Table of change in volume per atom, distance to the site's neighbours and substitution energy for arsenic-doped crystals

Below you find the change in volume per atom, distance to the site's neighbours and substitution energy of 14 arsenic-doped crystals. None of these values were measured. They were calculated with SevenNet-0 in SevenNet 0.13.0.

```
crystal,crystal structure,defect,change in volume (%),mean distance to neighbours (Å),substitution energy (eV)
Be3CdSeS3,P3m1,"As-doped, cell of 32 atoms",0.2,2.14,1.92
MgAl2O4,Cmcm,"As-doped, cell of 70 atoms",5.5,2.35,10.42
ZnS,zinc blende,"As-doped, cell of 32 atoms",1.2,2.41,1.99
ZnTe,zinc blende,"As-doped, cell of 32 atoms",-1.1,2.45,0.86
CdO,rock salt,"As-doped, cell of 32 atoms",4.2,2.57,3.36
Hf2TiSnO8,P2,"As-doped, cell of 48 atoms",2.2,2.58,6.43
RuSi,CsCl type,"As-doped, cell of 32 atoms",1.0,2.58,1.44
SiGe2Sn,P-4m2,"As-doped, cell of 32 atoms",0.3,2.58,0.02
NiSi2,fluorite,"As-doped, cell of 24 atoms",5.0,2.61,2.95
Ti3Ta2Si3,Ama2,"As-doped, cell of 32 atoms",0.2,2.77,-0.05
CoNiRuGe6,P3m1,"As-doped, cell of 36 atoms",-0.9,2.83,-0.27
CaSe,rock salt,"As-doped, cell of 32 atoms",0.5,2.94,2.28
SnPb4Se5,R-3m,"As-doped, cell of 40 atoms",-0.3,3.04,1.21
Nb2SnC,P6_3/mmc,"As-doped, cell of 32 atoms",-1.1,3.08,-0.52
```

There is a tendency in the table. Crystals with a larger change in volume per atom generally show a higher substitution energy. It holds for most crystals, but not necessarily for all. Take As-doped SiGe2Sn and As-doped SnPb4Se5 as a counterexample. Their change in volume per atom values are 0.3 % and -0.3 %. Their substitution energy values are 0.02 eV and 1.21 eV. So As-doped SiGe2Sn has the larger change in volume per atom, but its substitution energy is lower. Take the 3 crystals that contain oxygen. Their substitution energy averages 6.74 eV. The other crystals average 1.08 eV. The substitution energy is highest for As-doped MgAl2O4. Its value is 10.42 eV. The substitution energy is lowest for As-doped Nb2SnC. Its value is -0.52 eV. We treat only neutral defects. The defect energies are given for exchange of atoms with the pure elements.